### Fermi velocity and density of states near the Fermi level of crystals with the Heusler structure

The following table gathers 13 crystals with the Heusler structure, together with their Fermi velocity and density of states near the Fermi level as calculated at the LDA level in the unnamed plane-wave code.

| crystal | mean Fermi velocity (×10⁵ m/s) | DOS within 0.2 eV of the Fermi level (states/eV per atom) |
|---|---|---|
| Cd2AgAu | 14.79 | 0.2 |
| Mg2AgAu | 12.89 | 0.3 |
| Ca2AgAu | 6.66 | 0.6 |
| MnCo2Si | 4.39 | 0.4 |
| Al2NiW | 3.86 | 0.8 |
| AlOs2Mo | 3.70 | 0.6 |
| AlNi2Mo | 3.35 | 0.8 |
| Ti2AlMo | 3.15 | 0.7 |
| AlRu2Mo | 2.60 | 0.9 |
| AlCo2Mo | 2.09 | 1.1 |
| TiAl2Ni | 2.06 | 1.0 |
| AlFe2Mo | 1.89 | 0.9 |
| MnGaCo2 | 1.88 | 0.5 |

If you plot the density of states near the Fermi level against the Fermi velocity, most points follow a falling trend, so a higher Fermi velocity usually means a lower density of states near the Fermi level. Contrary to this tendency, Al2NiW has a higher Fermi velocity than MnGaCo2 (3.86 ×10⁵ m/s against 1.88 ×10⁵ m/s), while its density of states near the Fermi level is higher (0.8 states/eV per atom against 0.5 states/eV per atom). The 8 crystals that contain aluminium have a mean density of states near the Fermi level of 0.8 states/eV per atom, while the others average 0.4 states/eV per atom.